# Computed shear modulus, elastic constant C12, effective hole mass and lattice parameter a of crystals with the cubic perovskite structure

I calculated the shear modulus, elastic constant C12, effective hole mass and lattice parameter a of 11 crystals with the cubic perovskite structure with PBEsol in GPAW, and the results are in the table below.

```
crystal  shear modulus (GPa)  C12 (GPa)  hole mass (mₑ)   a (Å)
CsPbCl3                 10.2       8.15            0.17  5.6043
TlPbBr3                  6.7       6.02            0.12  5.8185
YAlO3                  146.5     119.87            0.72  3.6830
RbPbBr3                  8.1       6.10            0.12  5.8508
TlPbI3                   6.0       4.04            0.09  6.1639
SrTiO3                 117.3     103.50            1.14  3.8999
KPbF3                   14.8      17.03            0.32  4.7593
PbTiO3                  98.8     126.20            0.41  3.9243
CsGeCl3                 17.1      13.43            0.06  5.1976
BaTiO3                 116.9     110.43            1.10  3.9821
CaTiO3                 110.5     101.29            1.13  3.8497
```

As a rule, a larger effective hole mass goes with a smaller lattice parameter a in this table, with some exceptions. RbPbBr3 and CsGeCl3 go against this. The effective hole mass of RbPbBr3 is larger (0.12 mₑ against 0.06 mₑ), but its lattice parameter a is larger than that of CsGeCl3 (5.8508 Å against 5.1976 Å).